# A table of density and volume per atom for crystals that contain aluminium

What follows is a table of 13 crystals that contain aluminium together with their density and volume per atom. The values are not measured but calculated, using HSEsol+SOC as implemented in the unnamed plane-wave code. The mean atomic mass in the table is not a result of the calculations but follows directly from the chemical formula.

```
crystal    structure  mean atomic mass (u)  density (g/cm³)  volume per atom (Å³)
AlPd3         I4/mcm                 86.56             10.2                 14.16
AlPt3         I4/mcm                153.06             17.8                 14.28
Al2CuRu3      P4/mmm                 70.12              9.2                 12.72
Ta2Al3Ir    P6_3/mmc                105.84             11.8                 14.95
Al2CuRh3      P4/mmm                 71.04              9.3                 12.71
Ta2Al3Rh    P6_3/mmc                 90.96             10.1                 14.90
ScHfAl        P4/nmm                 83.48              6.4                 21.64
Zn3Al     Cu3Au type                 55.78              6.2                 15.06
Al2CuPt3      P4/mmm                117.12             14.2                 13.67
Ta2Al3Ni    P6_3/mmc                 83.59              9.7                 14.32
Ta2Al3Pt    P6_3/mmc                106.32             11.7                 15.08
AlCu3     Cu3Au type                 54.41              7.5                 12.07
Al2Ni3Cu      P4/mmm                 48.93              7.2                 11.21
```

The mean atomic mass broadly follows the density, so that crystals whose density is higher tend to have a mean atomic mass that is higher too. A departure from this tendency is seen for Al2CuRu3 and ScHfAl. Of the two, Al2CuRu3 has the higher density, 9.2 g/cm³ compared with 6.4 g/cm³, whereas its mean atomic mass, 70.12 u, is lower than the 83.48 u of ScHfAl. The lower density of ScHfAl may seem surprising, given that its atoms are heavier than those of Al2CuRu3. The explanation lies wholly in the volume per atom, which is 21.64 Å³ for ScHfAl and only 12.72 Å³ for Al2CuRu3, and density is the mean atomic mass divided by this volume. A mean density of 14.6 g/cm³ is found for the 3 crystals that contain platinum, and of 8.8 g/cm³ for the rest.